## Table of density of states near the Fermi level, formation energy and mean nearest-neighbour distance for crystals that contain cobalt

This table gives density of states near the Fermi level, formation energy and mean nearest-neighbour distance for 9 crystals that contain cobalt. Calculations done in SIESTA 5.4.2 at the AM05 level.

| crystal | structure | DOS within 0.2 eV of the Fermi level (states/eV per atom) | formation energy (eV/atom) | mean nearest-neighbour distance (Å) |
|---|---|---|---|---|
| SrCo2As2 | I4/mmm | 0.74 | -0.61 | 2.497 |
| CoPtSiGe | P2_1/m | 0.23 | -0.56 | 2.345 |
| CoNi3Si2Ge2 | Pm | 0.29 | -0.45 | 2.299 |
| Co3Pb2S2 | R-3m | 0.71 | -0.17 | 2.323 |
| Ti2CoCu | P4mm | 1.10 | -0.13 | 2.516 |
| CoNiCu | C2 | 1.20 | 0.10 | 2.436 |
| Co2AgRh | P3m1 | 0.81 | 0.22 | 2.489 |
| Co3Au | Cu3Au type | 1.14 | 0.23 | 2.573 |
| CoAu | R-3m | 1.28 | 0.40 | 2.674 |

Largest value of formation energy is for CoAu (0.40 eV/atom). Smallest is for SrCo2As2 (-0.61 eV/atom). Formation energy and density of states near the Fermi level tend to rise together here. There are exceptions. Not all pairs follow. For CoNi3Si2Ge2, formation energy is -0.45 eV/atom and density of states near the Fermi level is 0.29 states/eV per atom. For SrCo2As2, formation energy is -0.61 eV/atom and density of states near the Fermi level is 0.74 states/eV per atom. So the higher formation energy comes with the lower density of states near the Fermi level here.